Here are 7 crystals of space group P2/m. Their band gaps were calculated with rSCAN in VASP 6.6.1. Geometries come from an earlier relaxation with PBE+D3(BJ). The mean atomic mass is not a computed result, it follows from the formula.

| crystal | band gap (eV) | mean atomic mass (u) |
|---|---|---|
| NbGaS4 | 0.00 | 48.48 |
| ZrPtS4 | 0.74 | 69.09 |
| HfPtS4 | 0.85 | 83.64 |
| TaPtS4 | 0.00 | 84.05 |
| ZrHfSe4 | 0.40 | 97.60 |
| HfReSe4 | 0.00 | 113.43 |
| HfPtSe4 | 0.21 | 114.91 |

In this set, the mean atomic mass shows no clear trend with the band gap.